Computed minimum direct gaps of crystals that contain boron

We calculated the minimum direct gaps of 6 crystals that contain boron with PBE+D2 in Quantum ESPRESSO. The table reports the results. The calculations start from structures relaxed with another method, PBE. No calculation enters the mean atomic mass. It is derived from the formula of each crystal.

| crystal | structure | mean atomic mass (u) | minimum direct gap (eV) |
|---|---|---|---|
| CaSnB2O6 | R-3 | 28 | 4.1 |
| GaInB2N4 | P-42m | 33 | 1.8 |
| B3SbP2 | P3m1 | 36 | 1.5 |
| B6Sb5N | P31m | 57 | 0.6 |
| B2PN | R3m | 17 | 1.4 |
| B6P5N | P31m | 19 | 1.3 |

Among these crystals, CaSnB2O6 reaches the largest minimum direct gap. The crystal with the smallest minimum direct gap is B6Sb5N. Sorting the crystals by minimum direct gap leaves their mean atomic masses without a recognizable pattern.